# Calculated mean nearest-neighbour distance, minimum optical phonon frequency and maximum zone-centre phonon frequency without LO shift for crystals that contain tin

What follows is a table of mean nearest-neighbour distance, minimum optical phonon frequency and maximum zone-centre phonon frequency without LO shift for 13 crystals that contain tin, computed with r2SCAN in the unnamed code. Keep in mind that the mean atomic mass is simply worked out from the formula.

| crystal | mean nearest-neighbour distance (Å) | mean atomic mass (u) | min. optical phonon at Γ (cm⁻¹) | max. phonon at Γ, no LO shift (cm⁻¹) |
|---|---|---|---|---|
| InSn (NiAs type) | 3.0818 | 117 | 76 | 122.56 |
| Co2Sn3Pb (Fmm2) | 2.7230 | 114 | 88 | 205.76 |
| MoSn2 (P6_222) | 2.8973 | 111 | 87 | 213.97 |
| Ge5Sn3 (R3m) | 2.5554 | 90 | 34 | 268.97 |
| Ge5Sn (Imm2) | 2.4861 | 80 | 67 | 284.17 |
| SiSnAs2 (I-42d) | 2.5033 | 74 | 48 | 389.30 |
| Mg2GeSnSe6 (R3) | 2.6047 | 71 | 69 | 252.82 |
| Si2Ge3Sn (P3m1) | 2.4328 | 65 | 54 | 401.11 |
| NbSn3S8 (R-3m) | 2.5322 | 59 | −49 | 341.96 |
| Cu2ZnSnS4 (I-4) | 2.3223 | 55 | 77 | 344.06 |
| GeSnS4 (I-4) | 2.2544 | 53 | 87 | 391.56 |
| KLaSn2O6 (P4/mmm) | 2.1832 | 51 | 58 | 759.65 |
| HfSiSn2O8 (Cmmm) | 1.9138 | 48 | 79 | 822.05 |

- Mostly, the crystals with a larger mean nearest-neighbour distance show a lower maximum zone-centre phonon frequency without LO shift.
- Against the tendency, MoSn2 and Co2Sn3Pb stand the other way round in maximum zone-centre phonon frequency without LO shift: MoSn2 has the larger mean nearest-neighbour distance (2.8973 Å vs. 2.7230 Å), but a maximum zone-centre phonon frequency without LO shift of 213.97 cm⁻¹, which is higher than 205.76 cm⁻¹.
- For HfSiSn2O8 the mean nearest-neighbour distance is 1.9138 Å, the smallest in the set, whereas InSn reaches 3.0818 Å, the largest.

A negative entry in the phonon table is how an imaginary frequency is usually listed, and an imaginary mode means the structure is not stable in this form.